Calculated minimum direct gap and ionisation energy of films that contain oxygen

This table contains minimum direct gap and ionisation energy of 6 films that contain oxygen. The values come from PBE+D3(BJ) calculations run in VASP 6.6.1. All structures were first relaxed with r2SCAN and then used as input.

| crystal | crystal structure | film | minimum direct gap (eV) | ionisation energy (eV) |
|---|---|---|---|---|
| SrBiIO2(100) | Cmcm | 11.7 Å | 1.651 | 5.98 |
| NaHO(010) | P2_1/m | 10.1 Å | 2.765 | 4.17 |
| Li2SiO3(110) | Cmc2_1 | 9.2 Å | 4.579 | 6.78 |
| In2O3(0001) | R-3c | 7.3 Å | 1.587 | 6.43 |
| Zn2SiO4(010) | Pbam | 14.0 Å | 2.045 | 5.54 |
| KSrCO3F(11-20) | P-6m2 | 13.1 Å | 3.622 | 5.42 |

The highest ionisation energy in the table belongs to Li2SiO3(110) (6.78 eV), the lowest to NaHO(010) (4.17 eV). In this table, minimum direct gap and ionisation energy appear unrelated.